# Computed formation energy and mean nearest-neighbour distance of selected crystals that contain oxygen

This table contains 12 crystals that contain oxygen together with their formation energy and mean nearest-neighbour distance, each calculated with PBE as implemented in Quantum ESPRESSO 7.5.

```
crystal	formation energy (eV/atom)	mean nearest-neighbour distance (Å)
La2YScO6 (P3m1)	-3.33	2.2902
YAlO3 (Pnma)	-3.30	1.9917
Sc2ZrHfO7 (Cmc2_1)	-3.27	2.0305
NbVO4 (Cmmm)	-2.48	2.0001
Si3GeO8 (P3m1)	-2.45	1.6241
CaMgWMoO8 (I-4)	-2.42	1.8977
Mg2WMoO8 (C2)	-2.33	1.8585
CaZrSnPbO6 (F-43m)	-2.23	2.2296
VWO4 (Cmmm)	-2.15	1.9649
CaCu3Ru4O12 (Im-3)	-1.06	1.9828
LiAgO (P6_3/mmc)	-0.76	2.1409
SnPbSeO2 (P4/mmm)	-0.74	2.3881
```

The highest formation energy in the table is found for SnPbSeO2, with −0.74 eV/atom. The lowest formation energy is that of La2YScO6, with −3.33 eV/atom. The formation energy and the mean nearest-neighbour distance show no systematic relation here.

Synthesizability is not addressed by calculations of this type, and some of these crystals are hypothetical.